This table holds calculated band gaps for 12 crystals of space group Cm. The method was PBEsol+D3(BJ), and the program was GPAW 26.7.0. The structures used here had been relaxed with r2SCAN+D3(BJ). The mean atomic mass column follows directly from each formula.

```
crystal,mean atomic mass (u),band gap (eV)
MgSn5O6,59.5,0.662
AlGa4InSe3S3,62.8,1.060
Ga4TeSeS2,68.7,0.929
Ga4In2Se3S3,70.1,0.895
GeSn2Se5S,81.9,0.337
Ga2AsI,85.3,0.000
BiSbS3,85.4,0.547
Ga2In2Te2SeS,91.9,0.307
GaAuSeS,94.4,0.000
In4Te2SeS,103.2,0.176
BiSbSe3,113.5,0.147
BiSbTe3,142.7,0.277
```

For BiSbS3 0.547 eV, BiSbSe3 0.147 eV, BiSbTe3 0.277 eV, which differ only in one element from the same group, the band gap follows no single direction. Broadly, band gap falls as mean atomic mass rises. An exception is BiSbTe3. Its mean atomic mass, 142.7 u, is higher than that of Ga2AsI, 85.3 u, but its band gap, 0.277 eV, is larger than the 0.000 eV of Ga2AsI. Ga2AsI and BiSbS3 have nearly the same mean atomic mass, 85.3 u and 85.4 u, but clearly different band gaps, 0.000 eV and 0.547 eV. Whether every crystal here can actually be made is not shown by calculations of this kind. Some exist only on paper.